The band gaps of 8 crystals of three elements were calculated with PBEsol in ABINIT 10.8.3, and the results are collected in the following table. Of the quantities in the table, the mean atomic mass alone is fixed by the formula and is not a calculated result.

| crystal | band gap (eV) | mean atomic mass (u) |
|---|---|---|
| Al2AsP (R3m) | 1.26 | 39.96 |
| WPO5 (Pnma) | 0.00 | 42.12 |
| GaInO3 (R3m) | 0.41 | 46.51 |
| Ga4AsN3 (R3m) | 0.00 | 49.48 |
| Zr2HfO6 (Immm) | 3.39 | 50.77 |
| Al2NiPt (Heusler) | 0.00 | 76.93 |
| TiTa3N4 (P-6m2) | 0.00 | 80.84 |
| ZrPtGe (half-Heusler) | 1.24 | 119.64 |

For Al2AsP and ZrPtGe, the band gap is almost the same (1.26 eV versus 1.24 eV), whereas the mean atomic mass differs clearly (39.96 u versus 119.64 u). The mean atomic mass shows no systematic dependence on the band gap for these crystals.